## The net spin moment per atom and work function of films with (001) faces

The following table presents calculated values of the net spin moment per atom and work function for 13 films with (001) faces. The calculations were performed in GPAW 26.7.0 with PBE.

<table>
<tr><th>crystal</th><th>crystal structure</th><th>film</th><th>net moment per atom (μB)</th><th>work function (eV)</th></tr>
<tr><td>FeNi(001)</td><td>P2/m</td><td>22.6 Å</td><td>1.7</td><td>4.9</td></tr>
<tr><td>VO2(001)</td><td>rutile</td><td>7.1 Å</td><td>0.2</td><td>4.9</td></tr>
<tr><td>CoAs(001)</td><td>Pnma</td><td>8.8 Å</td><td>0.0</td><td>4.9</td></tr>
<tr><td>MnFe2CoNi2(001)</td><td>P2/m</td><td>6.1 Å</td><td>2.1</td><td>4.8</td></tr>
<tr><td>VCr2Te4(001)</td><td>C2/m</td><td>6.1 Å</td><td>0.7</td><td>4.7</td></tr>
<tr><td>Ni3Pd2(001)</td><td>Immm</td><td>6.8 Å</td><td>0.6</td><td>4.6</td></tr>
<tr><td>Ni2WMo(001)</td><td>–</td><td>11 Å, W at the surface</td><td>0.2</td><td>4.5</td></tr>
<tr><td>FeCo4(001)</td><td>Immm</td><td>18.9 Å</td><td>1.9</td><td>4.4</td></tr>
<tr><td>Mn3P2Te(001)</td><td>–</td><td>9 Å, Te at the surface</td><td>1.0</td><td>4.3</td></tr>
<tr><td>NiCu3Pt(001)</td><td>–</td><td>13 Å, Ni at the surface</td><td>0.1</td><td>4.2</td></tr>
<tr><td>FeNiCu3(001)</td><td>–</td><td>11 Å, Fe at the surface</td><td>0.7</td><td>4.0</td></tr>
<tr><td>Ti2In5(001)</td><td>–</td><td>13 Å, Ti at the surface</td><td>0.4</td><td>3.5</td></tr>
<tr><td>Co(001)</td><td>Fd-3m</td><td>7.6 Å</td><td>1.8</td><td>3.5</td></tr>
</table>

Of the crystals in the table, MnFe2CoNi2(001) has the largest net spin moment per atom (2.1 μB) and CoAs(001) the smallest (0.0 μB). No clear connection between the net spin moment per atom and the work function can be discerned in these data. Separating the 4 crystals that contain iron from the remainder gives mean values of the net spin moment per atom of 1.6 μB and 0.6 μB, respectively.